## Sheets that contain tungsten, mean nearest-neighbour distance and energy above the bulk

Below are mean nearest-neighbour distance and energy above the bulk of 9 sheets that contain tungsten, calculated with SevenNet-l3i5+D3(BJ) using SevenNet 0.13.0.

```json
[
  {"crystal": "WMo3S8", "form": "single layer", "mean nearest-neighbour distance (Å)": 2.40, "energy above the bulk (J/m²)": 0.535},
  {"crystal": "WMo2S6", "form": "single layer", "mean nearest-neighbour distance (Å)": 2.41, "energy above the bulk (J/m²)": 0.537},
  {"crystal": "WMoS4", "form": "single layer", "mean nearest-neighbour distance (Å)": 2.41, "energy above the bulk (J/m²)": 0.532},
  {"crystal": "WS2", "form": "single layer", "mean nearest-neighbour distance (Å)": 2.41, "energy above the bulk (J/m²)": 0.543},
  {"crystal": "WMo2Se2S4", "form": "single layer", "mean nearest-neighbour distance (Å)": 2.43, "energy above the bulk (J/m²)": 0.549},
  {"crystal": "WMo2Se3S3", "form": "single layer", "mean nearest-neighbour distance (Å)": 2.45, "energy above the bulk (J/m²)": 0.552},
  {"crystal": "WSeS", "form": "4 layers", "mean nearest-neighbour distance (Å)": 2.45, "energy above the bulk (J/m²)": 0.539},
  {"crystal": "W2Se3S", "form": "single layer", "mean nearest-neighbour distance (Å)": 2.48, "energy above the bulk (J/m²)": 0.551},
  {"crystal": "WSe2", "form": "2 layers", "mean nearest-neighbour distance (Å)": 2.54, "energy above the bulk (J/m²)": 0.587}
]
```

Crystals with a higher energy above the bulk mostly have a larger mean nearest-neighbour distance too. WMo2Se2S4 breaks the pattern relative to WSeS, with a higher energy above the bulk (0.549 J/m² vs 0.539 J/m²) but a smaller mean nearest-neighbour distance (2.43 Å vs 2.45 Å). At 2.54 Å, the mean nearest-neighbour distance of WSe2 is the largest here. The mean nearest-neighbour distance of WMo3S8, 2.40 Å, is the smallest.